The following table collects the calculated density and volume per atom of 14 crystals that contain boron. The calculations were carried out in VASP 6.6.1 at the PBE level. No calculation enters the mean atomic mass, which is given by the formula of each crystal.

| crystal | structure | mean atomic mass (u) | density (g/cm³) | volume per atom (Å³) |
|---|---|---|---|---|
| MnB5 | F-43m | 18 | 4.68 | 6.44 |
| AlB2N3 | I-4m2 | 15 | 3.39 | 7.39 |
| HfB5 | P6/mmm | 39 | 8.10 | 7.95 |
| GeB2C3 | P4/mmm | 22 | 4.07 | 8.85 |
| ZrB2 | P1 | 38 | 6.07 | 10.29 |
| B2P | Cmmm | 18 | 2.74 | 10.61 |
| TbHgB4 | P2/m | 67 | 9.41 | 11.84 |
| B3C4 | I4/mmm | 11 | 1.49 | 12.81 |
| BP2 | P-3m1 | 24 | 2.69 | 14.98 |
| B2Te | P-6m2 | 50 | 5.38 | 15.34 |
| Tm3BF | Pm-3m | 107 | 8.84 | 20.16 |
| Sc3B2Sb | P-6m2 | 46 | 3.66 | 21.05 |
| La3B2 | Pm-3m | 88 | 5.32 | 27.37 |
| BI | P4/nmm | 69 | 3.91 | 29.25 |

- The density and the mean atomic mass tend to rise together across the table.
- An exception is ZrB2 compared with BI. Although ZrB2 has the higher density, 6.07 g/cm³ against 3.91 g/cm³, its mean atomic mass of 38 u is lower than the 69 u of BI.
- Density equals mean atomic mass over volume per atom. The volume per atom is 29.25 Å³ for BI and 10.29 Å³ for ZrB2, and the larger volume of BI more than compensates for its heavier atoms. That is why BI is the less dense crystal.
- The highest density in the table belongs to TbHgB4, with 9.41 g/cm³, and the lowest to B3C4, with 1.49 g/cm³.